**Results for point defects in crystals that contain cadmium: change in volume per atom and distance to the site's neighbours**

Calculations with MACE-MPA-0 in MACE 0.3.16 yield the change in volume per atom and distance to the site's neighbours of the 12 point defects in crystals that contain cadmium in the table.

| crystal | crystal structure | defect | change in volume (%) | mean distance to neighbours (Å) |
|---|---|---|---|---|
| ZnCdSiO4 | I2_12_12_1 | Sb-doped, cell of 28 atoms | 4.47 | 1.924 |
| ZnCdSeS | P3m1 | N-doped, −1% biaxial strain in the (0001) plane, cell of 36 atoms | -1.19 | 2.144 |
| Mg2ZnCdO4 | C2/m | 12.5% N | 0.57 | 2.182 |
| CdS | zinc blende | Fe-doped, cell of 32 atoms | -2.00 | 2.348 |
| BeCdSn2As4 | I-42m | Li-doped, cell of 40 atoms | 1.68 | 2.459 |
| Zn3Cd3SeS5 | P3m1 | P-doped, cell of 36 atoms | 0.37 | 2.480 |
| Zn5Cd3S8 | P3m1 | 12.5% Cl | 3.86 | 2.673 |
| Cd4TeS3 | R-3m | Ga-doped, cell of 32 atoms | -0.28 | 2.759 |
| InCd2AgS4 | I-42m | Pb-doped, cell of 40 atoms | 1.47 | 2.759 |
| ZnCd4Se2S3 | R3m | Cl-doped, cell of 30 atoms | 1.46 | 2.823 |
| CdPb3S4 | Pmmm | 16.7% Sb | -1.06 | 2.831 |
| CdCuAgSiS4 | I-4 | Cl-doped, cell of 32 atoms | 1.71 | 2.897 |

The values of change in volume per atom and distance to the site's neighbours in the table appear unrelated. No crystal in the table exceeds the change in volume per atom of Sb-doped ZnCdSiO4 (4.47 %), and none falls below that of Fe-doped CdS (-2.00 %).